# Point defects in crystals that contain molybdenum: maximum shift of a host atom, defect formation energy and density of states near the Fermi level

The calculations used PBEsol in VASP and cover 17 point defects in crystals that contain molybdenum. For each, the table gives the maximum shift of a host atom, defect formation energy and density of states near the Fermi level.

```
crystal     crystal structure                                                     defect  max. shift of a host atom (Å)  defect formation energy (eV)  DOS within 0.4 eV of the Fermi level (states/eV per atom)
Al3CuIrMo3               P3m1                          Ir interstitial, cell of 33 atoms                            2.8                        -2.175                                                      0.599
HfTiMo2Si4                 Pm                           N interstitial, cell of 33 atoms                            0.4                         0.195                                                      0.550
MoN                  P6_3/mmc                           O interstitial, cell of 33 atoms                            0.3                         3.127                                                      0.364
Zr3MoC4                  R-3m          Mo-on-Zr antisite (site 1 of 2), cell of 32 atoms                            0.2                         1.945                                                      0.291
RuMo3Si8                 Cmmm                 Mo vacancy (site 1 of 2), cell of 23 atoms                            0.2                         2.245                                                      0.366
Hf2MoSiC4                P3m1                        Si-on-Mo antisite, cell of 32 atoms                            0.1                         0.011                                                      0.287
TaMoCN                  P-6m2                                C vacancy, cell of 31 atoms                            0.1                         1.489                                                      0.419
Ru6WMo                  P-6m2          Mo-on-Ru antisite (site 2 of 2), cell of 24 atoms                            0.1                         0.473                                                      0.918
Nb3MoN4                  Pmm2                 Nb vacancy (site 3 of 3), cell of 31 atoms                            0.1                         2.514                                                      0.256
Nb7MoN8                  Pmm2                 Nb vacancy (site 2 of 5), cell of 31 atoms                            0.1                         2.430                                                      0.291
PtMo3                   Pm-3n                               Pt vacancy, cell of 31 atoms                            0.1                         3.577                                                      0.954
WMoC                     P3m1                               Mo vacancy, cell of 26 atoms                            0.1                         2.784                                                      0.460
Cr3MoB4                  Amm2                 Cr vacancy (site 1 of 2), cell of 23 atoms                            0.1                         2.577                                                      0.573
GaMo3                   Pm-3n                               Ga vacancy, cell of 31 atoms                            0.1                         3.667                                                      0.470
Ti2AlMo               Heusler                        Mo-on-Ti antisite, cell of 32 atoms                            0.0                         0.399                                                      0.661
AlPtMo6                  Pm-3                        Mo-on-Pt antisite, cell of 32 atoms                            0.0                         1.107                                                      0.676
W3Mo5                    C2/m  Mo-on-W antisite (next to 4 Mo and 4 W), cell of 32 atoms                            0.0                        -0.025                                                      0.588
```

The Ga vacancy in GaMo3 shows the highest defect formation energy, 3.667 eV. At the other end, the Ir interstitial in Al3CuIrMo3 has the lowest defect formation energy, -2.175 eV. The defect formation energy does not follow the density of states near the Fermi level in any clear way here. A similar density of states near the Fermi level does not guarantee a similar defect formation energy. The Si-on-Mo antisite in Hf2MoSiC4 and the Nb vacancy in Nb7MoN8 have a density of states near the Fermi level of 0.287 states/eV per atom and 0.291 states/eV per atom but a defect formation energy of 0.011 eV and 2.430 eV. The mean defect formation energy is -0.223 eV among the 3 crystals that contain aluminium and 1.929 eV among the others.

The defects carry no charge. Their energies are referenced to the pure elements, with which atoms are exchanged.